### Calculated minimum optical phonon frequency, minimum direct gap and mean nearest-neighbour distance across crystals of space group P3m1

The table below lists the minimum optical phonon frequency, minimum direct gap and mean nearest-neighbour distance of 8 crystals of space group P3m1, all calculated with PBEsol in Quantum ESPRESSO 7.5.

| crystal | min. optical phonon at Γ (cm⁻¹) | minimum direct gap (eV) | mean nearest-neighbour distance (Å) |
|---|---|---|---|
| MgZn2S3 | 35.3 | 2.26 | 2.335 |
| ScAgS2 | 60.8 | 1.89 | 2.478 |
| Ca2SbI | 50.9 | 1.88 | 3.074 |
| Ca2AsCl | 88.9 | 1.72 | 2.807 |
| Zn2CdS3 | 45.3 | 1.39 | 2.347 |
| Ti2Si3C5 | 86.9 | 1.20 | 1.919 |
| Be2HgS3 | 41.7 | 1.07 | 2.144 |
| Al4Sb3As | 40.1 | 0.27 | 2.585 |

This set of crystals reveals no clear connection between the minimum direct gap and the mean nearest-neighbour distance. With a minimum direct gap of 1.89 eV against 1.88 eV, ScAgS2 and Ca2SbI look alike, yet their mean nearest-neighbour distances differ clearly: 2.478 Å for ScAgS2, 3.074 Å for Ca2SbI.